I run LDA calculations in VASP 6.6.1 for 11 crystals that contain iridium, and the table shows the resulting mean nearest-neighbour distance and density of states near the Fermi level.

```
crystal            mean nearest-neighbour distance (Å)  DOS within 0.2 eV of the Fermi level (states/eV per atom)
Zr2Ir (I4/mcm)                                  2.7717                                                      1.191
IrRu2 (C2/c)                                    2.6345                                                      0.769
IrRu5 (P-6m2)                                   2.6144                                                      0.787
TaCo2Ir (P4/mmm)                                2.5949                                                      0.818
MnIr (P4/mmm)                                   2.5715                                                      1.166
Cu2RhIr (P3m1)                                  2.5423                                                      0.914
Al2Ir (P4/mmm)                                  2.5329                                                      0.312
Al2CoIr (Heusler)                               2.5132                                                      0.426
Al6CuIr (P-6m2)                                 2.4698                                                      0.328
AlCu6Ir (R-3m)                                  2.4501                                                      0.497
NiIrSiGe (Pmc2_1)                               2.3456                                                      0.322
```

On the whole, the mean nearest-neighbour distance rises with the density of states near the Fermi level: where the density of states near the Fermi level is higher, the mean nearest-neighbour distance tends to be larger too. Against this tendency, MnIr has a higher density of states near the Fermi level than IrRu2 (1.166 states/eV per atom against 0.769 states/eV per atom) and yet a smaller mean nearest-neighbour distance (2.5715 Å against 2.6345 Å). The crystals that contain aluminium (4 of them) have a mean density of states near the Fermi level of 0.391 states/eV per atom, the others one of 0.852 states/eV per atom.